## Density of states near the Fermi level and formation energy for crystals of space group I4/mmm that contain nickel

This page gathers density of states near the Fermi level and formation energy for 10 crystals of space group I4/mmm that contain nickel. None of these numbers are measured. They come from LDA calculations run in Quantum ESPRESSO 7.5.

```
crystal   DOS within 0.2 eV of the Fermi level (states/eV per atom)  formation energy (eV/atom)
YNi2P2                                                        0.291                      -1.154
LaNi2P2                                                       0.352                      -1.091
CaNi2P2                                                       0.406                      -0.990
HfNi2Si2                                                      0.506                      -0.839
CaNi2Si2                                                      0.565                      -0.723
CaNi2Ge2                                                      0.600                      -0.618
InNi3                                                         1.265                      -0.085
In4Ni3                                                        0.477                      -0.075
NiSi2                                                         0.517                      -0.048
Ni2Pt                                                         1.607                      -0.019
```

If you compare pairs of crystals, the one with the higher formation energy mostly also has the higher density of states near the Fermi level. Compare In4Ni3 with CaNi2Si2: In4Ni3 has a higher formation energy (-0.075 eV/atom versus -0.723 eV/atom), and still its density of states near the Fermi level of 0.477 states/eV per atom is lower than the 0.565 states/eV per atom of CaNi2Si2. Crystals that contain phosphorus (3 of them) have a mean density of states near the Fermi level of 0.350 states/eV per atom, whereas the other crystals average 0.791 states/eV per atom. Ni2Pt comes out on top in density of states near the Fermi level, at 1.607 states/eV per atom, while YNi2P2 sits at the bottom with 0.291 states/eV per atom.